## Comparison of single layers by work function and density of states near the Fermi level

The table lists the work function and density of states near the Fermi level of 6 single layers, calculated with vdW-DF in SIESTA. The calculations rest on structures relaxed earlier with PBE+D3(BJ).

```
crystal    work function (eV)  DOS within 0.2 eV of the Fermi level (states/eV per atom)
VSe2                    5.021                                                      0.495
HfTaSe3S                4.993                                                      0.355
Ta2ReMoS8               5.652                                                      0.342
TiSe2                   5.346                                                      0.278
Ta2NiSe5                5.047                                                      0.205
YNbSe4                  5.847                                                      0.160
```

Crystals with a higher density of states near the Fermi level tend to have a smaller work function. One departure from this trend concerns Ta2ReMoS8 and Ta2NiSe5. Although the density of states near the Fermi level of Ta2ReMoS8 is higher (0.342 states/eV per atom versus 0.205 states/eV per atom), its work function is larger (5.652 eV versus 5.047 eV). YNbSe4 has the largest work function in the table, at 5.847 eV, and HfTaSe3S the smallest, at 4.993 eV.